# Table of maximum gap near the Fermi level and outward shift of the neighbours for point defects in crystals that contain phosphorus

Here you find 9 point defects in crystals that contain phosphorus with their maximum gap near the Fermi level and outward shift of the neighbours, each calculated with r2SCAN in VASP.

| crystal | crystal structure | defect | max. gap near the Fermi level (eV) | mean outward shift of neighbours (Å) |
|---|---|---|---|---|
| Al3BAs2P2 | P3m1 | As vacancy (next to 1 Al and 3 B), cell of 31 atoms | 0.52 | 0.76 |
| B6PN5 | R3 | P-on-B antisite (site 1 of 4), cell of 48 atoms | 1.83 | 0.26 |
| GaInP2 | P3m1 | In-on-P antisite (next to 3 Ga and 1 In), cell of 36 atoms | 0.50 | 0.18 |
| AlGa3AsP3 | P3m1 | Al-on-P antisite (next to 1 Al and 3 Ga), cell of 32 atoms | 0.58 | 0.12 |
| Al2Ga3InP6 | Pmm2 | Ga-on-P antisite (site 1 of 6), cell of 24 atoms | 0.33 | 0.09 |
| Sc2AsPO8 | I-4m2 | As-on-Sc antisite (site 2 of 2), cell of 36 atoms | 3.61 | 0.03 |
| B2PN | R3m | B-on-P antisite, cell of 52 atoms | 0.21 | −0.15 |
| Al6P5N | P31m | P vacancy (site 1 of 2), cell of 35 atoms | 1.50 | −0.17 |
| In3AsP2 | P3m1 | In vacancy (next to 3 As and 1 P), cell of 23 atoms | 0.62 | −0.24 |

- Of all entries, the As vacancy in Al3BAs2P2 shows the largest outward shift of the neighbours (0.76 Å) and the In vacancy in In3AsP2 the smallest (−0.24 Å).
- The maximum gap near the Fermi level goes up and down with no clear dependence on the outward shift of the neighbours.
- Split the table into the 3 crystals that contain boron and the rest. The mean outward shift of the neighbours is 0.29 Å in the first group and 0.00 Å in the second.